Tabulated density, formation energy and minimum optical phonon frequency of crystals of space group Amm2 that contain carbon

Calculations with PET-OMAD-S, carried out in UPET 0.3.1, provide the density, formation energy and minimum optical phonon frequency of the 20 crystals of space group Amm2 that contain carbon listed below.

```
crystal	density (g/cm³)	formation energy (eV/atom)	min. optical phonon at Γ (cm⁻¹)
LiB2C4	1.9	-0.0380	241.1
LiSi2C4	2.2	0.3926	-44.9
Si15C	2.4	0.0755	102.6
BaBC7	3.3	-0.1731	120.9
TiSi3C4	3.4	-0.1239	175.1
ZrSi3C4	3.9	-0.0118	136.8
V3B2C	5.4	-0.3729	172.3
HfSi3C4	5.5	-0.0442	121.1
Na4Au2SeC	6.0	-0.0993	24.6
ZrV3CN3	6.6	-1.1505	-81.5
ZrNb3CN3	8.0	-1.2512	71.9
GePb4C3	9.1	1.3149	39.6
TaNbCN	11.6	-0.9259	-63.0
Ta2NbCN2	11.9	-0.9864	164.1
ZrHf3CN3	12.1	-1.7662	119.0
TiW2CN2	12.6	-0.6130	127.5
VW2CN2	13.2	-0.5315	123.8
NbW2CN2	13.3	-0.5239	124.9
Ta2WCN2	14.4	-0.8184	157.9
TaW2CN2	15.7	-0.5225	126.2
```

The minimum optical phonon frequency and the formation energy of these crystals do not appear to be related in any clear way. Separating the 3 crystals that contain boron from the rest gives mean minimum optical phonon frequencies of 178.1 cm⁻¹ and 83.9 cm⁻¹, respectively.

Of the crystals in the table, LiB2C4 has the highest minimum optical phonon frequency, at 241.1 cm⁻¹, and ZrV3CN3 has the lowest, at -81.5 cm⁻¹. Despite closely similar values of minimum optical phonon frequency (120.9 cm⁻¹ for BaBC7, 119.0 cm⁻¹ for ZrHf3CN3), the formation energy is -0.1731 eV/atom for BaBC7 and -1.7662 eV/atom for ZrHf3CN3.

In the table of phonon frequencies, negative entries denote imaginary frequencies, which indicate that the structure is not stable in this form.